LAMMPS calculations with EAM provided the outward shift of the neighbours and maximum shift of a host atom of the 16 point defects in crystals that contain copper in the table.

```
crystal	crystal structure	defect	mean outward shift of neighbours (Å)	max. shift of a host atom (Å)
NiCuPt	half-Heusler	Pt vacancy, cell of 23 atoms	-0.778	0.8
AlCu	P4/mmm	Al vacancy, +1.5% biaxial strain in the (001) plane, cell of 31 atoms	-0.052	0.1
AlCu3	Cu3Au type	Al vacancy, cell of 31 atoms	-0.048	0.1
Al7Cu	C2/m	Cu-on-Al antisite (site 2 of 4), cell of 32 atoms	-0.044	0.1
Al2Cu	Pmmm	Cu-on-Al antisite (next to 8 Al and 4 Cu), cell of 36 atoms	-0.038	0.1
Al5Cu	P-3m1	Cu vacancy, cell of 47 atoms	-0.035	0.1
AlCu2Ag	P3m1	Cu-on-Al antisite, cell of 36 atoms	-0.031	0.1
Fe2Co3Cu3	P4mm	Co vacancy (next to 4 Co, 4 Cu and 4 Fe), cell of 31 atoms	-0.028	0.0
Cu	I4/mmm	Cu vacancy, −0.8% biaxial strain in the (001) plane, cell of 26 atoms	-0.027	0.0
CuPt	R-3m	Cu-on-Pt antisite, cell of 32 atoms	-0.026	0.0
Cu3AgPt	R3m	Pt-on-Ag antisite, cell of 35 atoms	-0.024	0.1
Cu3Ag	Cu3Au type	Cu vacancy, cell of 31 atoms	-0.011	0.2
CoNiCu	I4mm	Ni-on-Co antisite, cell of 27 atoms	-0.001	0.0
Al4Cu	I4/mmm	Al-on-Cu antisite, cell of 25 atoms	0.038	0.1
AlNiCuAg	F-43m	Ag-on-Cu antisite, cell of 32 atoms	0.064	0.1
ZrCu4Ag	F-43m	Zr-on-Cu antisite, cell of 24 atoms	0.090	0.1
```

The largest and smallest values of the outward shift of the neighbours are those of the Zr-on-Cu antisite in ZrCu4Ag (0.090 Å) and the Pt vacancy in NiCuPt (-0.778 Å). Among the crystals listed, the maximum shift of a host atom gives no clear indication of the outward shift of the neighbours. The 3 crystals in the table that contain platinum differ in mean outward shift of the neighbours from the others: -0.276 Å compared with -0.009 Å.